Crystals of space group R-3c, computed lattice parameter a, formation energy and band gap

The table lists lattice parameter a, formation energy and band gap for 7 crystals of space group R-3c, calculated with LDA in CP2K. Mean atomic mass follows directly from composition and needs no calculation. Band gaps calculated with LDA usually fall short of measured band gaps.

```
crystal,a (Å),formation energy (eV/atom),band gap (eV),mean atomic mass (u)
Mg3N2,5.374,-0.8453,1.303,20.2
ZrHgS3,6.552,-1.0501,0.510,77.6
Ca3N2,6.074,-1.0752,0.900,29.6
NaBiO3,5.730,-1.1713,0.470,56.0
ZrCdS3,6.585,-1.1883,0.778,60.0
V2O3,4.726,-2.6430,0.000,30.0
Y2O3,5.707,-3.8889,4.409,45.2
```

Lattice parameter a and mean atomic mass tend to rise together: where lattice parameter a is larger, mean atomic mass is usually higher. The tendency does not hold for Ca3N2 and Y2O3. Despite a larger lattice parameter a (6.074 Å against 5.707 Å), Ca3N2 has a lower mean atomic mass, 29.6 u against 45.2 u. For the 3 crystals that contain oxygen, the mean lattice parameter a comes to 5.388 Å. The other crystals give 6.146 Å.